### Calculated volume per atom and density of states near the Fermi level of crystals that contain carbon

For 18 crystals that contain carbon, we calculated the volume per atom and density of states near the Fermi level using HSEsol as implemented in the unnamed plane-wave code, and the results are collected here.

```
crystal    structure  volume per atom (Å³)  DOS within 0.2 eV of the Fermi level (states/eV per atom)
Ti2CN           Pnnm                  9.51                                                       0.25
Nb2V2CN3        P4mm                  9.55                                                       0.53
Ti2Nb2CN3       P4mm                  9.93                                                       0.31
NbW2CN2           Cm                 10.15                                                       0.26
TaW2CN2           Cm                 10.16                                                       0.26
Nb4VC2N3       P-6m2                 10.31                                                       0.35
Ti4CN2         I-4m2                 10.61                                                       0.50
HfTaWC3         Imm2                 10.93                                                       0.27
Zr2Nb2CN3       P4mm                 11.18                                                       0.28
HfTaNbC3        Imm2                 11.26                                                       0.24
V2GaC       P6_3/mmc                 11.33                                                       0.41
Hf2CN           Pnnm                 11.83                                                       0.19
Zr2CN           Pnnm                 12.19                                                       0.22
Ti2C       CdI2 type                 12.81                                                       0.40
Ta2C            R-3m                 13.63                                                       0.47
Hf2C       CdI2 type                 16.21                                                       0.47
Zr2GaC      P6_3/mmc                 16.57                                                       0.23
Sn7C           P-43m                 28.55                                                       0.17
```

Here the density of states near the Fermi level and the volume per atom appear largely unrelated. Down a single group of the periodic table, the volume per atom goes up and down: Ti2CN 9.51 Å³, Zr2CN 12.19 Å³, Hf2CN 11.83 Å³.

Calculations of this kind do not show whether all of these crystals can be made, and some of them exist only on paper.